**Distance to the site's neighbours and density of states near the Fermi level across a set of lead-doped crystals that contain tin**

Here we collect 13 lead-doped crystals that contain tin and list their distance to the site's neighbours and density of states near the Fermi level. All values were calculated with r2SCAN, using VASP.

| crystal | crystal structure | defect | mean distance to neighbours (Å) | DOS within 0.4 eV of the Fermi level (states/eV per atom) |
|---|---|---|---|---|
| Ca3Rh4Sn13 | Pm-3n | Pb-doped, cell of 40 atoms | 3.40 | 0.373 |
| In2Ag3Sn | P4/mmm | Pb-doped, cell of 24 atoms | 3.15 | 0.339 |
| Nb2SnC | P6_3/mmc | Pb-doped, cell of 32 atoms | 3.14 | 0.466 |
| ZrTiSn2 | Pmn2_1 | Pb-doped, cell of 32 atoms | 3.06 | 0.502 |
| AuSn | NiAs type | Pb-doped, cell of 32 atoms | 2.98 | 0.359 |
| Ti3Sn | P6_3/mmc | Pb-doped, cell of 24 atoms | 2.97 | 1.114 |
| MgCu4Sn | F-43m | Pb-doped, cell of 24 atoms | 2.96 | 0.192 |
| PtSn2 | fluorite | Pb-doped, cell of 24 atoms | 2.90 | 0.331 |
| Mo3Sn | Pm-3n | Pb-doped, cell of 32 atoms | 2.88 | 0.561 |
| GeSn | P3m1 | Pb-doped, cell of 24 atoms | 2.83 | 0.130 |
| InNi3Sn2 | P6/mmm | Pb-doped, cell of 36 atoms | 2.67 | 0.430 |
| Ni3Sn | P6_3/mmc | Pb-doped, cell of 24 atoms | 2.66 | 0.732 |
| GaCuSn2O6 | R3 | Pb-doped, cell of 40 atoms | 2.42 | 0.592 |

Knowing the density of states near the Fermi level of a crystal here tells you little about its distance to the site's neighbours. The highest density of states near the Fermi level in the table belongs to Pb-doped Ti3Sn, at 1.114 states/eV per atom, and the lowest to Pb-doped GeSn, at 0.130 states/eV per atom.